# Computed band gap, mean nearest-neighbour distance and ionisation energy of films that contain scandium

Below are 17 films that contain scandium. For each one, the table shows the band gap, mean nearest-neighbour distance and ionisation energy that come out of our r2SCAN calculations in the unnamed plane-wave code.

| crystal | crystal structure | film | band gap (eV) | mean nearest-neighbour distance (Å) | ionisation energy (eV) |
|---|---|---|---|---|---|
| Sc2GaN3(100) | Cmc2_1 | 16.1 Å | 1.4 | 2.00 | 3.0 |
| Y2ScInN4(100) | I-4m2 | 9.6 Å | 1.6 | 2.27 | 3.7 |
| Sc4AlN5(010) | Immm | 6.6 Å | 0.9 | 2.15 | 3.8 |
| YScInN3(010) | – | 7 Å, Y at the surface | 1.6 | 2.28 | 4.0 |
| CuScO2(11-20) | R-3m | 9.6 Å | 2.6 | 1.87 | 4.3 |
| ScIn2Cu3O6(010) | C2/m | 9.8 Å | 0.9 | 1.89 | 4.4 |
| ScInN2(11-20) | P3m1 | 5.3 Å | 1.2 | 2.05 | 4.5 |
| ScAlGaN3(11-20) | P3m1 | 4.8 Å | 1.7 | 1.88 | 4.6 |
| ScAlN2(010) | Pna2_1 | 6.8 Å | 3.0 | 1.88 | 4.7 |
| YSc3Ga2In3N9(010) | – | 7 Å, Ga at the surface | 0.8 | 2.18 | 4.8 |
| Sc2Ge2Te4Se(010) | Cm | 8.6 Å | 1.1 | 2.70 | 5.0 |
| GdScO3(11-20) | – | 7 Å, Sc at the surface | 3.2 | 2.06 | 5.2 |
| ScAlMgO4(11-20) | R3m | 6.5 Å | 4.3 | 1.88 | 6.0 |
| MgSc2GeO6(010) | P2_1/c | 8.0 Å | 3.5 | 1.91 | 6.6 |
| ScInO3(11-20) | R3c | 10.8 Å | 2.6 | 2.05 | 6.8 |
| ScTaO4(010) | P2/c | 5.7 Å | 4.6 | 1.91 | 7.5 |
| Sc2O3(0001) | R-3c | 7.2 Å | 5.4 | 2.03 | 8.7 |

The table shows a clear tendency. Crystals whose band gap is larger mostly have an ionisation energy that is higher too. Take Y2ScInN4(100) and YSc3Ga2In3N9(010). The band gap of Y2ScInN4(100) is larger, 1.6 eV against 0.8 eV, but its ionisation energy, 3.7 eV, is lower than that of YSc3Ga2In3N9(010), 4.8 eV. The same thing happens with CuScO2(11-20) and Sc2Ge2Te4Se(010). Going from Sc2Ge2Te4Se(010) to CuScO2(11-20), the band gap rises from 1.1 eV to 2.6 eV, and still the ionisation energy of CuScO2(11-20), at 4.3 eV, is lower than the 5.0 eV of Sc2Ge2Te4Se(010). Of all these crystals, YSc3Ga2In3N9(010) shows the smallest band gap at 0.8 eV, while Sc2O3(0001) reaches 5.4 eV, the largest band gap here.